**Calculated volume per atom, minimum optical phonon frequency and maximum zone-centre phonon frequency without LO shift for crystals that contain nickel**

The table lists 17 crystals that contain nickel. For each, it gives the volume per atom, minimum optical phonon frequency and maximum zone-centre phonon frequency without LO shift. All values were calculated with SevenNet-l3i5 in SevenNet.

```
crystal,structure,volume per atom (Å³),min. optical phonon at Γ (cm⁻¹),"max. phonon at Γ, no LO shift (cm⁻¹)"
Cr3NiBi4,P-3m1,22.977,46.2,181.7
GaNi2Bi,Pmc2_1,16.704,56.2,255.5
CoNi3W8,Pm-3m,15.997,54.5,251.5
Ni3Ag2AuSn2,Pmm2,15.962,59.4,187.7
Al6CoNiRu,P3m1,15.549,52.4,328.8
Al4CoNiAg2,I4mm,13.918,42.1,299.7
Zn2Ni2AsP,P4mm,13.621,-118.0,280.0
Mn3CoNiPt,P4mm,13.161,94.3,282.5
FeNiIr2,P4/mmm,12.696,84.5,344.8
Co2NiPt,P4/mmm,12.191,61.5,261.9
La2TiNiO6,P4/mmm,12.185,-102.6,657.3
MnNi2Si,Heusler,11.473,136.7,233.7
NiSnO3,R3c,11.408,139.2,650.6
NiWO4,P2/c,11.241,94.2,846.1
Ca2NiCuO6,P4/mmm,10.957,-85.0,553.0
Mn2FeNi,P2/m,10.722,100.6,332.9
MnFeNi,P3m1,10.471,138.8,411.3
```

The volume per atom tends to go against the maximum zone-centre phonon frequency without LO shift. Crystals whose maximum zone-centre phonon frequency without LO shift is higher mostly have a volume per atom that is smaller. An exception is Al6CoNiRu compared with MnNi2Si. Its maximum zone-centre phonon frequency without LO shift is higher: 328.8 cm⁻¹ versus 233.7 cm⁻¹. Its volume per atom is larger: 15.549 Å³ versus 11.473 Å³. A further exception follows. For La2TiNiO6, the maximum zone-centre phonon frequency without LO shift is 657.3 cm⁻¹. For Mn2FeNi, it is 332.9 cm⁻¹. So La2TiNiO6 has the higher maximum zone-centre phonon frequency without LO shift. But the volume per atom of La2TiNiO6 is larger, at 12.185 Å³ against 10.722 Å³ for Mn2FeNi. The mean volume per atom is 11.448 Å³ for the 4 crystals that contain oxygen. It is 14.265 Å³ for the remaining ones. Among these crystals, Cr3NiBi4 has the largest volume per atom. MnFeNi has the smallest one.

Look at the negative entries in this table. A negative frequency here stands for an imaginary one. An imaginary frequency means the structure is not stable in this form.